Using FLEUR at the LDA level, we computed the densities of states near the Fermi level of 13 crystals that contain ruthenium. The table collects these results. Before the calculations, all structures were relaxed with a different method, PBEsol. Mind that the mean atomic mass was not calculated in the same sense as the other columns: it is fixed by the chemical formula.

```
crystal      structure  DOS within 0.2 eV of the Fermi level (states/eV per atom)  mean atomic mass (u)
Ni3Ru             Pmmn                                                        1.8                    69
NiRu2         fluorite                                                        1.6                    87
RuMo              Pmma                                                        1.2                    99
AlNiRu            Cmcm                                                        0.9                    62
Ru3W2           I4/mmm                                                        0.9                   134
TiRu2MoN4         P3m1                                                        0.7                    50
CoRuSiGe          P4mm                                                        0.7                    65
RuWN            P4/nmm                                                        0.7                   100
Ru2O3             R-3c                                                        0.7                    50
TaNbRuW          F-43m                                                        0.6                   140
RuO2            rutile                                                        0.6                    44
Hf3Ru3BiAsP        P-6                                                        0.5                   128
La2AlRuO6       P4/mmm                                                        0.4                    50
```

The density of states near the Fermi level ranges from 0.4 states/eV per atom for La2AlRuO6 to 1.8 states/eV per atom for Ni3Ru. For these crystals, the mean atomic mass and the density of states near the Fermi level appear to vary independently of each other. If we take only the 3 crystals that contain nickel, we find a mean density of states near the Fermi level of 1.4 states/eV per atom, compared with 0.7 states/eV per atom for all others.